The following table gives the band gaps for 8 crystals that contain sulfur. The values are results of LDA calculations run in SIESTA. The underlying structures are those obtained from an earlier relaxation with PBEsol. The mean atomic mass in the table is not a calculated result but follows directly from the chemical formula.

| crystal | structure | band gap (eV) | mean atomic mass (u) |
|---|---|---|---|
| Pb5SeS4 | R-3m | 0.24 | 124.32 |
| RuS2 | Pa-3 | 0.48 | 55.06 |
| VMoSn2S8 | C2/m | 0.00 | 53.40 |
| InS | Pnnm | 0.79 | 73.44 |
| WTeS | F-43m | 0.00 | 114.50 |
| Sr3GeS | P3m1 | 0.18 | 73.51 |
| Cd7HgS8 | Cm | 0.92 | 77.75 |
| AlGaIn2S6 | P-6m2 | 0.20 | 51.87 |

A similar mean atomic mass does not imply a similar band gap. For InS and Sr3GeS, the mean atomic mass is 73.44 u and 73.51 u, respectively, while the band gap is 0.79 eV and 0.18 eV. Within this set, the band gap shows no evident dependence on the mean atomic mass.